### The band gap and volume per atom of crystals that contain cadmium, as calculated

Here are 13 crystals that contain cadmium with their band gap and volume per atom, calculated with r2SCAN using the unnamed code. The mean atomic mass in the table is not a calculated result. It follows directly from the formula.

| crystal | mean atomic mass (u) | band gap (eV) | volume per atom (Å³) |
|---|---|---|---|
| Cd2Ru (P6/mmm) | 108.63 | 0.00 | 17.46 |
| Al2CdAu4 (I-4) | 136.32 | 0.00 | 21.70 |
| CdS (P4/mmm) | 72.23 | 0.00 | 19.36 |
| CdI2 (CdI2 type) | 122.07 | 2.86 | 38.14 |
| InCd2 (cubic Laves) | 113.21 | 0.00 | 24.24 |
| Zn4CdAs3 (P4/mmm) | 74.84 | 0.00 | 20.59 |
| Ca3CdF8 (Cmmm) | 32.05 | 6.02 | 13.32 |
| CdS (rock salt) | 72.23 | 0.75 | 20.30 |
| CdHgS2 (P-4m2) | 94.28 | 0.62 | 25.71 |
| CdGeAs2 (P-4m2) | 83.72 | 0.00 | 25.41 |
| CdTe (zinc blende) | 120.00 | 1.17 | 35.26 |
| RbCdCO3F (P-6m2) | 39.55 | 2.43 | 14.59 |
| Cd3HgTe4 (I-42m) | 131.03 | 0.72 | 35.31 |

No clear link shows up between the mean atomic mass and the band gap in this set.